### Table of density and volume per atom for crystals of space group C2/m

For 13 crystals of space group C2/m, I ran PBEsol calculations in GPAW 26.7.0 and collected the density and volume per atom in the table below. The mean atomic mass is given by the composition, so it does not come out of the calculations.

\begin{tabular}{lrrr}
\hline
crystal & density (g/cm³) & mean atomic mass (u) & volume per atom (Å³) \\
\hline
Tl2BiSbSe4 & 7.8 & 132 & 27.964 \\
Cd2Pb3Te2Se3 & 8.0 & 134 & 27.680 \\
As4Te3 & 6.5 & 97 & 24.837 \\
Ge3Sn4 & 6.8 & 99 & 24.064 \\
In3Au & 9.6 & 135 & 23.335 \\
KAg3Se2 & 6.3 & 87 & 22.965 \\
Si7Sn & 3.0 & 39 & 21.622 \\
Cd2SeS & 6.7 & 84 & 20.956 \\
Al4Ga & 3.6 & 36 & 16.478 \\
VW2Si6 & 8.2 & 65 & 13.162 \\
Sc2InCu3O6 & 5.2 & 41 & 12.971 \\
Al2Cu3 & 6.4 & 49 & 12.709 \\
ZrVCo4Si4 & 6.4 & 49 & 12.699 \\
\hline
\end{tabular}

There is a tendency for the mean atomic mass to be higher where the volume per atom is larger. Al4Ga and ZrVCo4Si4 go against this: the volume per atom of Al4Ga is larger (16.478 Å³ against 12.699 Å³), yet its mean atomic mass is lower (36 u against 49 u). Si7Sn and VW2Si6 are another exception: Si7Sn has the larger volume per atom (21.622 Å³ against 13.162 Å³), yet its mean atomic mass is lower, at 39 u compared with 65 u for VW2Si6.